# Cadmium-doped crystals: density of states near the Fermi level, change in volume per atom, substitution energy and distance to the site's neighbours

For 7 cadmium-doped crystals, the density of states near the Fermi level, change in volume per atom, substitution energy and distance to the site's neighbours were calculated with PBEsol using VASP 6.6.1, and the results are given below.

| crystal | crystal structure | defect | DOS within 0.4 eV of the Fermi level (states/eV per atom) | change in volume (%) | substitution energy (eV) | mean distance to neighbours (Å) |
|---|---|---|---|---|---|---|
| CoTe2 | Pnnm | Cd-doped, cell of 24 atoms | 0.679 | 5.15 | 1.286 | 2.83 |
| Ba2MgInGe2 | Pmm2 | Cd-doped, cell of 24 atoms | 0.473 | −0.22 | −0.084 | 2.64 |
| Li11Mg | P-6m2 | Cd-doped, cell of 48 atoms | 0.438 | −1.24 | −0.643 | 3.01 |
| Ga4SiPb | R3m | Cd-doped, cell of 24 atoms | 0.404 | −1.66 | −0.069 | 2.95 |
| In3Ni2 | P-3m1 | Cd-doped, cell of 30 atoms | 0.361 | −0.20 | 0.277 | 2.88 |
| BaAl4 | I4/mmm | Cd-doped, −1.5% biaxial strain in the (001) plane, cell of 25 atoms | 0.284 | 0.91 | −0.060 | 2.73 |
| Ga4PN3 | P3m1 | Cd-doped, cell of 32 atoms | 0.056 | 1.49 | 1.006 | 2.20 |

Crystals with a larger change in volume per atom tend to have a higher substitution energy as well. Against this tendency, the substitution energy of Cd-doped Ba2MgInGe2 (−0.084 eV) is lower than that of Cd-doped Ga4SiPb (−0.069 eV), even though the change in volume per atom of Cd-doped Ba2MgInGe2 (−0.22 %) is larger than that of Cd-doped Ga4SiPb (−1.66 %). Of all entries, Cd-doped CoTe2 has the largest change in volume per atom, at 5.15 %, and Cd-doped Ga4SiPb the smallest, at −1.66 %. Only neutral defects are included, and their energies are taken relative to the pure elements with which atoms are exchanged.